### Formation energy, maximum zone-centre phonon frequency without LO shift and minimum optical phonon frequency of crystals that contain gallium, computed values

For 11 crystals that contain gallium, the formation energy, maximum zone-centre phonon frequency without LO shift and minimum optical phonon frequency given here were obtained from PET-OMat-S+D3(BJ) calculations carried out with UPET 0.3.1.

```
crystal        structure  formation energy (eV/atom)  max. phonon at Γ, no LO shift (cm⁻¹)  min. optical phonon at Γ (cm⁻¹)
VGaC2             P6_3mc                        0.46                                   855                             69.6
Ga6PN5             P-6m2                        0.20                                   775                           -325.4
AlGa4Sb5             R3m                       -0.08                                   328                             32.0
Al4GaSb4As            Cm                       -0.12                                   345                             48.8
AlGa5N6            P-6m2                       -0.29                                   782                            -36.4
GaIn5Te3Se3           Cm                       -0.38                                   239                             30.4
Li3GaN2         I4_1/amd                       -0.47                                   964                           -128.2
Sr2CaGa3Ge3H3         R3                       -0.52                                  1171                             93.5
Al3Ga5Se8           P3m1                       -0.60                                   407                             12.8
Ga5CuS8            P-42m                       -0.74                                   390                             73.8
YSc2GaN4           I-4m2                       -1.47                                   598                           -138.8
```

The minimum optical phonon frequency is highest for Sr2CaGa3Ge3H3, at 93.5 cm⁻¹, and lowest for Ga6PN5, at -325.4 cm⁻¹. Across these entries, the minimum optical phonon frequency does not follow the maximum zone-centre phonon frequency without LO shift in any recognizable way. Similar maximum zone-centre phonon frequencies without LO shift, 775 cm⁻¹ for Ga6PN5 and 782 cm⁻¹ for AlGa5N6, go here with distinctly different minimum optical phonon frequencies, -325.4 cm⁻¹ and -36.4 cm⁻¹. Taken separately, the 4 crystals that contain nitrogen average -157.2 cm⁻¹ in minimum optical phonon frequency, and the rest average 51.6 cm⁻¹. Negative values in the frequency column denote imaginary phonon modes. A structure with such a mode is not stable in the arrangement tabulated. Calculations of this kind do not show whether all of these crystals can actually be made, and some of them exist only on paper.